The following table gathers calculated values of the density, band gap and volume per atom for 6 crystals that contain sulfur. All of them come from PBEsol calculations carried out in the unnamed plane-wave code.

```
crystal      structure  density (g/cm³)  band gap (eV)  volume per atom (Å³)
ZnPbS2           P-4m2            5.410            0.6                25.839
Sn2Pb3S7        I4/mmm            6.208            0.0                24.149
La3PbAs3S        P-6m2            5.613            0.0                32.567
AuCSN              R3m            5.129            1.0                20.643
HgS        zinc blende            7.616            0.0                25.362
Cd4Te3S             Pm            5.686            0.3                31.562
```

On the whole, the band gap is smaller in crystals whose density is higher, although not in every case. The tendency breaks down for Cd4Te3S and La3PbAs3S: Cd4Te3S has the higher density of the two (5.686 g/cm³ against 5.613 g/cm³), yet its band gap (0.3 eV) is larger than that of La3PbAs3S (0.0 eV).